Band gap and lattice parameter a for a set of crystals of space group P-3 that contain oxygen

I calculated the band gap and lattice parameter a of 9 crystals of space group P-3 that contain oxygen with r2SCAN, using VASP, and collected the results in the table below.

| crystal | band gap (eV) | a (Å) |
|---|---|---|
| K2TeO3 | 3.89 | 6.292 |
| K3NaSe2O6 | 4.82 | 5.958 |
| KNa3Te2O6 | 3.91 | 5.929 |
| K3NaW2O6 | 2.52 | 6.265 |
| Na2TeO3 | 3.63 | 5.753 |
| CaMg4PbS6O24 | 5.61 | 8.357 |
| Ba3Si6N2O12 | 5.33 | 7.519 |
| BaSr2Si6N2O12 | 5.38 | 7.465 |
| K3NaTe2O6 | 3.94 | 6.116 |

Most crystals with a larger lattice parameter a also come out with a larger band gap. This does not hold for K2TeO3 and K3NaSe2O6: K2TeO3 has the larger lattice parameter a of the two, 6.292 Å against 5.958 Å, and still the smaller band gap, 3.89 eV against 4.82 eV.